The table below lists the lattice parameter a and formation energy of 7 crystals of space group P-62m, calculated with rVV10 in the unnamed plane-wave code.

```
crystal     a (Å)  formation energy (eV/atom)
AlB5N6       4.54                      −1.130
Al5BN6       5.27                      −1.006
B6P5N        5.39                      −0.117
AlB5P6       5.80                       0.030
AlB5As6      6.10                       0.415
Si3Ge2SnC6   5.63                       0.665
AlB5Sb6      6.71                       0.825
```

In general, the lattice parameter a is larger where the formation energy is higher, with some exceptions. The tendency does not hold for Si3Ge2SnC6 and AlB5P6: with 0.665 eV/atom the formation energy of Si3Ge2SnC6 is higher than the 0.030 eV/atom of AlB5P6, while the lattice parameter a of Si3Ge2SnC6, 5.63 Å, is smaller than that of AlB5P6, 5.80 Å.